# Calculated volume per atom, electronic permittivity and density for crystals that contain hafnium

We used VASP with PBE to calculate the volume per atom, electronic permittivity and density of 6 crystals that contain hafnium, and the table summarizes what came out. The mean atomic mass is not a result of the calculations but follows directly from the formula. PBE usually gives volumes slightly larger than measured, and so densities slightly too low.

```
crystal	structure	volume per atom (Å³)	electronic relative permittivity	mean atomic mass (u)	density (g/cm³)
HfSiC2	P3m1	13.26	11.63	57.65	7.219
CeHfO4	P4/mmm	12.19	6.70	63.77	8.686
ZrHfPb2O6	P4mm	14.73	6.00	78.01	8.793
Sr2HfTiO6	Fm-3m	13.17	5.17	49.76	6.275
Hf2SiSnO8	P2	11.14	4.48	52.65	7.850
HfTi2O6	C222	21.64	3.24	41.14	3.157
```

The density and the mean atomic mass broadly rise together: a higher density usually comes with a higher mean atomic mass. A counterexample is Hf2SiSnO8, whose density (7.850 g/cm³) is higher than that of HfSiC2 (7.219 g/cm³) but whose mean atomic mass (52.65 u) is lower than the value for HfSiC2 (57.65 u). The lower density of HfSiC2 compared with Hf2SiSnO8 comes from its larger volume per atom, 13.26 Å³ against 11.14 Å³. Since density is mean atomic mass over volume per atom, this more than makes up for the heavier atoms of HfSiC2. Across the table, the density ranges from 3.157 g/cm³ for HfTi2O6 to 8.793 g/cm³ for ZrHfPb2O6.